Using VASP with PBEsol, we computed distance to the site's neighbours and density of states near the Fermi level for 13 point defects in crystals that contain niobium. The values follow.

| crystal | crystal structure | defect | mean distance to neighbours (Å) | DOS within 0.4 eV of the Fermi level (states/eV per atom) |
|---|---|---|---|---|
| TiNbCo4 | F-43m | Mo-doped, cell of 24 atoms | 2.7366 | 1.5 |
| Nb3Ge | Pm-3n | 25% Ga | 2.8719 | 1.1 |
| Ta2NbRu3 | P4/mmm | Sn-doped, cell of 24 atoms | 2.9299 | 0.9 |
| Nb6BiSb | Pm-3 | Sn-doped, cell of 32 atoms | 2.9461 | 0.8 |
| Ti2TaNbSi4 | Pmmm | Al-doped, cell of 32 atoms | 2.7697 | 0.5 |
| TiNbAl6 | C2/m | Zn-doped, cell of 24 atoms | 2.7921 | 0.4 |
| TaNb3C4 | C2/m | 12.5% H | 2.2671 | 0.4 |
| Ta3Nb2C5 | C2/m | 16.7% W | 2.2018 | 0.3 |
| TiNbSi2Ge2 | C2 | 16.7% W | 2.7120 | 0.3 |
| TaNb4N5 | Amm2 | 20% F | 2.5724 | 0.3 |
| ZrNb3C4 | R-3m | P-doped, cell of 32 atoms | 2.4147 | 0.3 |
| NbW2CN2 | Cm | 25% Ta | 2.1977 | 0.3 |
| NbN | WC type | 25% S | 2.3476 | 0.3 |

Of all entries, Sn-doped Nb6BiSb has the largest distance to the site's neighbours, at 2.9461 Å, and NbW2CN2 with 25% Ta the smallest, at 2.1977 Å. Broadly, a crystal with a larger distance to the site's neighbours also has a higher density of states near the Fermi level.

This does not hold for TiNbSi2Ge2 with 16.7% W and TaNb3C4 with 12.5% H. Although TiNbSi2Ge2 with 16.7% W has the larger distance to the site's neighbours (2.7120 Å against 2.2671 Å), its density of states near the Fermi level of 0.3 states/eV per atom is lower than the 0.4 states/eV per atom of TaNb3C4 with 12.5% H. Likewise, Sn-doped Nb6BiSb has a larger distance to the site's neighbours than Mo-doped TiNbCo4 (2.9461 Å versus 2.7366 Å) but a lower density of states near the Fermi level (0.8 states/eV per atom versus 1.5 states/eV per atom). The distance to the site's neighbours of Mo-doped TiNbCo4 (2.7366 Å) is close to that of TiNbSi2Ge2 with 16.7% W (2.7120 Å), while the densities of states near the Fermi level differ clearly (1.5 states/eV per atom and 0.3 states/eV per atom). Averaged over the 4 crystals that contain carbon, the distance to the site's neighbours is 2.2703 Å. For the rest it is 2.7420 Å.